We calculated formation energy and density for 9 crystals that contain tungsten with PBEsol. VASP was used for all runs. The results are listed below.

\begin{tabular}{lrrr}
\hline
crystal & structure & formation energy (eV/atom) & density (g/cm³) \\
\hline
TiVW2O8 & Cmm2 & -2.39 & 7.78 \\
CsNbWO6 & Imma & -2.52 & 5.97 \\
HfW2GeO8 & P4/mmm & -2.09 & 10.24 \\
TaW2Si3 & Cm & -0.32 & 11.93 \\
Nb3WO8 & Immm & -2.47 & 7.12 \\
NbCo4W & P-6m2 & -0.12 & 11.93 \\
CrW2MoC4 & Cm & -0.16 & 11.96 \\
W5Te8 & C2/m & 0.10 & 10.69 \\
WMoO6 & Cmm2 & -2.11 & 5.59 \\
\hline
\end{tabular}

Where the formation energy is higher, the density is mostly higher too. W5Te8 and CrW2MoC4 go against this tendency. W5Te8 has the higher formation energy of the two (0.10 eV/atom against -0.16 eV/atom). Yet its density is lower: 10.69 g/cm³ against 11.96 g/cm³. Of all crystals listed, CrW2MoC4 has the highest density (11.96 g/cm³) and WMoO6 the lowest (5.59 g/cm³).